# Calculated gap between filled and empty levels and maximum atomic spin moment of point defects in crystals that contain silicon

The 6 point defects in crystals that contain silicon in the table below were treated with PBEsol in GPAW, and their calculated gap between filled and empty levels and maximum atomic spin moment are listed.

\begin{tabular}{lrrrr}
\hline
crystal & crystal structure & defect & gap between filled and empty levels (eV) & max. spin moment of an atom (μB) \\
\hline
TiSiC2 & P3m1 & Nb-doped, cell of 48 atoms & 0.00 & 0.1 \\
Si3Ge3N8 & P-6 & N vacancy (next to 3 Ge), cell of 27 atoms & 0.00 & 0.1 \\
SiGe5N8 & F-43m & 3.12\% C & 0.00 & 0.1 \\
Ti2Si3C5 & Cm & B-doped, cell of 30 atoms & 0.40 & 0.3 \\
SiO2 & P4\_12\_12 & Pt-doped, cell of 24 atoms & 0.09 & 0.9 \\
SiGeO4 & Pmmm & 16.7\% Fe & 0.47 & 1.6 \\
\hline
\end{tabular}

The maximum atomic spin moment and the gap between filled and empty levels broadly increase together across the table. Pt-doped SiO2 and B-doped Ti2Si3C5 depart from this pattern: with 0.9 μB against 0.3 μB, Pt-doped SiO2 has the larger maximum atomic spin moment, yet its gap between filled and empty levels of 0.09 eV is smaller than the 0.40 eV found for B-doped Ti2Si3C5.